Sheets that contain sulfur compared by energy above the bulk, mean nearest-neighbour distance and minimum direct gap

Calculated values of energy above the bulk, mean nearest-neighbour distance and minimum direct gap are tabulated for 16 sheets that contain sulfur. The method is PBE+D3(BJ) and the program VASP 6.6.1.

| crystal | form | energy above the bulk (J/m²) | mean nearest-neighbour distance (Å) | minimum direct gap (eV) |
|---|---|---|---|---|
| WMo2Se4S2 | 2 layers | 0.6 | 2.47 | 1.49 |
| Hf3SeS5 | 3 layers | 0.4 | 2.55 | 1.49 |
| In4TeSe2S | single layer | 0.3 | 2.64 | 1.45 |
| HgSbS3 | single layer | 0.3 | 2.39 | 1.31 |
| ZnGa2S4 | 2 layers | 0.3 | 2.28 | 1.27 |
| Hf3TeS5 | 2 layers | 0.4 | 2.56 | 1.27 |
| Hf2Sn2Se5S3 | single layer | 0.4 | 2.61 | 1.25 |
| PtSn2Se4S2 | single layer | 0.4 | 2.54 | 1.21 |
| Au2WS4 | 2 layers | 0.4 | 2.33 | 1.08 |
| Pt2TeSeS2 | single layer | 0.8 | 2.49 | 0.88 |
| HfSn3Se4S4 | single layer | 0.3 | 2.62 | 0.87 |
| WMoTeS3 | 2 layers | 0.6 | 2.45 | 0.86 |
| TiPt2Se4S2 | single layer | 0.5 | 2.44 | 0.68 |
| SiPbCS | single layer | 0.2 | 2.03 | 0.54 |
| Bi2Sb2TeSe3S2 | 2 layers | 0.4 | 2.81 | 0.44 |
| GeSn3Se7S | 2 layers | 0.4 | 2.63 | 0.43 |

The minimum direct gap and the energy above the bulk appear unrelated for these crystals. Compare Pt2TeSeS2 and HfSn3Se4S4: the minimum direct gap is 0.88 eV and 0.87 eV, practically the same, but the energy above the bulk is 0.8 J/m² and 0.3 J/m².